Here you will find 8 films that contain tellurium, each with its ionisation energy and electron affinity. None of these values are measured. They come from LDA calculations run in CP2K 2026.2. The atomic positions and cell shapes were taken from a prior relaxation with PBEsol.

| crystal | crystal structure | film | ionisation energy (eV) | electron affinity (eV) |
|---|---|---|---|---|
| CsInTe3(010) | P2_1/c | 13.3 Å | 4.35 | 3.3 |
| Bi4Te3(11-20) | R-3m | 9.0 Å | 4.45 | 4.3 |
| LaSbTe(100) | P4/nmm | 8.7 Å | 4.55 | 4.4 |
| Pb3Te2Se(10-10) | P-3m1 | 15.5 Å | 4.75 | 4.3 |
| InMo3Te3(0001) | P6_3/m | 9.1 Å | 4.81 | 4.7 |
| InTe(101) | I4/mcm | 5.4 Å | 4.83 | 4.3 |
| CdHg4Te5(11-20) | R3m | 6.9 Å | 5.11 | 4.1 |
| Zn5TeSeS3(100) | Imm2 | 5.9 Å | 5.19 | 3.9 |

The electron affinity and the ionisation energy do not follow each other in any clear way here. The electron affinity ranges from 3.3 eV for CsInTe3(010) to 4.7 eV for InMo3Te3(0001).